The following table gives calculated formation energy, volume per atom and density for 10 crystals of three elements. The calculations used PBEsol as implemented in VASP.

```
crystal    structure  formation energy (eV/atom)  volume per atom (Å³)  density (g/cm³)
NaBeAs      P6_3/mmc                      -0.373                18.511             3.20
Ag5BiS4       Cmc2_1                      -0.108                20.132             7.23
Li12Bi3Sb      Pm-3m                      -0.590                18.019             4.79
Si14GeSn       P-4m2                       0.046                21.015             2.89
TiWO4        P-42_1m                      -2.524                10.826             7.56
Au2SnSe3        Imm2                      -0.067                26.577             7.81
CrCoGe      P6_3/mmc                      -0.126                11.812             8.60
In2AgSn          R3m                       0.051                24.770             7.65
Sc5AlN6          R32                      -1.817                12.651             3.67
TiAl2Pt       Pmc2_1                      -0.610                15.075             8.18
```

The volume per atom and the formation energy tend to rise together in this table. One departure from the trend concerns Li12Bi3Sb and CrCoGe. The volume per atom is 18.019 Å³ for Li12Bi3Sb and 11.812 Å³ for CrCoGe, while the formation energy is -0.590 eV/atom and -0.126 eV/atom respectively, so the formation energy of Li12Bi3Sb is lower. In2AgSn shows the highest formation energy in the table (0.051 eV/atom), while TiWO4 shows the lowest formation energy (-2.524 eV/atom).